## Calculated volume per atom and maximum zone-centre phonon frequency without LO shift of crystals of space group P3m1

The following table contains calculated volume per atom and maximum zone-centre phonon frequency without LO shift for 8 crystals of space group P3m1. The calculations were done with PBE in VASP 6.6.1.

```
crystal	volume per atom (Å³)	max. phonon at Γ, no LO shift (cm⁻¹)
HgPbTeSe	39.2	137.6
K2Cd2SbP	36.1	181.5
AlGaBiSb	31.7	299.2
K2Ge2SbP	29.5	297.4
LaAgSO	22.4	263.3
Ga2BAs3	20.4	606.8
CaZnO2	15.1	498.8
MgSnN2	14.4	639.0
```

HgPbTeSe has the largest volume per atom in the table, at 39.2 Å³, while the smallest volume per atom, 14.4 Å³, belongs to MgSnN2. The volume per atom and the maximum zone-centre phonon frequency without LO shift mostly move in opposite directions in this table: a larger volume per atom usually goes with a lower maximum zone-centre phonon frequency without LO shift. For AlGaBiSb and LaAgSO, the trend is reversed: AlGaBiSb has the larger volume per atom of the two (31.7 Å³ and 22.4 Å³), but the maximum zone-centre phonon frequency without LO shift of AlGaBiSb (299.2 cm⁻¹) is higher than that of LaAgSO (263.3 cm⁻¹). Separating the 3 crystals that contain antimony from the rest gives mean volumes per atom of 32.4 Å³ and 22.3 Å³, respectively.

Whether all of these crystals can be prepared is not something these calculations show. Several exist only as hypothetical structures.